**Estimated Vickers hardness, volume per atom and Debye temperature across crystals that contain germanium**

Below are calculated estimated Vickers hardness, volume per atom and Debye temperature for 8 crystals that contain germanium. Method: PET-MAD-S 1.6, program: UPET.

| crystal | estimated Vickers hardness (GPa) | volume per atom (Å³) | elastic Debye temperature (K) |
|---|---|---|---|
| Si2GeSnC2 (P3m1) | 11.7 | 15.4 | 529.14 |
| Ge4C (I-4m2) | 8.8 | 17.9 | 408.24 |
| Si4Ge3C (P-43m) | 9.9 | 18.0 | 513.68 |
| Si3Ge (P3m1) | 8.1 | 20.8 | 495.40 |
| Si21GeSn2 (Cmm2) | 6.0 | 22.5 | 443.69 |
| Si4GeSn (C222_1) | 6.8 | 22.8 | 406.03 |
| Si2Ge3Sn (Cmc2_1) | 6.6 | 23.5 | 353.67 |
| Si4GeSn3 (P2) | 5.2 | 25.6 | 316.18 |

Crystals with a higher estimated Vickers hardness mostly have a smaller volume per atom, though not in every case. Compare Si4Ge3C and Ge4C: Si4Ge3C has an estimated Vickers hardness of 9.9 GPa and Ge4C one of 8.8 GPa, so Si4Ge3C has the higher estimated Vickers hardness. Its volume per atom is larger, though: 18.0 Å³ for Si4Ge3C, 17.9 Å³ for Ge4C. Si4GeSn3 has the largest volume per atom in the table at 25.6 Å³, and Si2GeSnC2 the smallest at 15.4 Å³.